Here are 10 films with (001) faces that contain fluorine with their minimum direct gap, ionisation energy and surface energy. None of these numbers were measured. They come from PBEsol calculations run in VASP 6.6.1.

```json
[
  {"crystal": "Li4NF(001)", "crystal structure": "I4_1/a", "film": "7.4 Å", "minimum direct gap (eV)": 1.083, "ionisation energy (eV)": 2.5, "surface energy (J/m²)": 0.783},
  {"crystal": "LiAgF4(001)", "crystal structure": "P2_1/c", "film": "8.1 Å", "minimum direct gap (eV)": 1.103, "ionisation energy (eV)": 8.8, "surface energy (J/m²)": 0.196},
  {"crystal": "ZrNF(001)", "crystal structure": "P2_1/c", "film": "10.6 Å", "minimum direct gap (eV)": 1.566, "ionisation energy (eV)": 3.0, "surface energy (J/m²)": 2.094},
  {"crystal": "Li2PtF6(001)", "crystal structure": "P4_2/mnm", "film": "4.6 Å", "minimum direct gap (eV)": 2.347, "ionisation energy (eV)": 6.7, "surface energy (J/m²)": 0.335},
  {"crystal": "Li2TiF6(001)", "crystal structure": "P4_2/mnm", "film": "13.4 Å", "minimum direct gap (eV)": 4.664, "ionisation energy (eV)": 8.3, "surface energy (J/m²)": 0.245},
  {"crystal": "RbF(001)", "crystal structure": "rock salt", "film": "14.0 Å", "minimum direct gap (eV)": 5.065, "ionisation energy (eV)": 5.7, "surface energy (J/m²)": 0.161},
  {"crystal": "RbLiF2(001)", "crystal structure": "C2/c", "film": "7.7 Å", "minimum direct gap (eV)": 5.226, "ionisation energy (eV)": 6.1, "surface energy (J/m²)": 0.402},
  {"crystal": "NaAsF6(001)", "crystal structure": "Fm-3m", "film": "8.1 Å", "minimum direct gap (eV)": 5.255, "ionisation energy (eV)": 9.9, "surface energy (J/m²)": 0.083},
  {"crystal": "LiF(001)", "crystal structure": "rock salt", "film": "4.0 Å", "minimum direct gap (eV)": 6.986, "ionisation energy (eV)": 7.7, "surface energy (J/m²)": 0.346},
  {"crystal": "NaPF6(001)", "crystal structure": "Fm-3m", "film": "11.7 Å", "minimum direct gap (eV)": 7.148, "ionisation energy (eV)": 9.4, "surface energy (J/m²)": 0.097}
]
```

NaAsF6(001) has the highest ionisation energy in the table, at 9.9 eV. Li4NF(001) has the lowest, at 2.5 eV. The surface energy and the ionisation energy tend to move in opposite directions. Where the surface energy is higher, the ionisation energy is usually lower. The tendency does not hold for LiF(001) and RbF(001). With 0.346 J/m² against 0.161 J/m², LiF(001) has the higher surface energy, but with 7.7 eV against 5.7 eV, its ionisation energy is higher.